### Results for films that contain magnesium: band gap, ionisation energy and electron affinity

This table records the band gap, ionisation energy and electron affinity obtained for 13 films that contain magnesium. All values were calculated with PBE in GPAW. The crystal structures had been relaxed with r2SCAN before these calculations.

\begin{tabular}{lrrrrr}
\hline
crystal & crystal structure & film & band gap (eV) & ionisation energy (eV) & electron affinity (eV) \\
\hline
KMgBi(100) & P4/nmm & 12.2 Å & 0.4 & 3.52 & 3.085 \\
MgGeN2(11-20) & R3m & 9.6 Å & 0.8 & 4.84 & 4.063 \\
MgHgTeSe(11-20) & R3m & 6.7 Å & 1.5 & 5.29 & 3.826 \\
MgPbS2(010) & Pmmn & 11.4 Å & 1.6 & 4.66 & 3.067 \\
MgCd2Te2Se(010) & Cm & 11.2 Å & 1.7 & 5.58 & 3.900 \\
Mg2PCl(11-20) & P-6m2 & 9.0 Å & 1.8 & 5.00 & 3.202 \\
MgSb2O6(100) & P4\_2/mnm & 7.0 Å & 1.9 & 8.12 & 6.211 \\
MgSe(001) & rock salt & 16.3 Å & 1.9 & 5.26 & 3.351 \\
MgZn2Se3(010) & Imm2 & 18.3 Å & 1.9 & 6.01 & 4.074 \\
MgCdSeS(11-20) & P3m1 & 8.3 Å & 2.3 & 6.31 & 3.966 \\
MgTe(11-20) & wurtzite & 11.5 Å & 2.6 & 5.88 & 3.254 \\
MgS(001) & rock salt & 10.4 Å & 3.0 & 5.56 & 2.602 \\
MgF2(001) & Pa-3 & 4.9 Å & 5.9 & 8.25 & 2.368 \\
\hline
\end{tabular}

Crystals with a larger band gap mostly had a higher ionisation energy as well. MgS(001) and MgSb2O6(100) did not follow this tendency. MgS(001) had the larger band gap of the two (3.0 eV against 1.9 eV), but its ionisation energy of 5.56 eV was lower than the 8.12 eV of MgSb2O6(100). The calculated band gap was largest for MgF2(001) (5.9 eV) and smallest for KMgBi(100) (0.4 eV).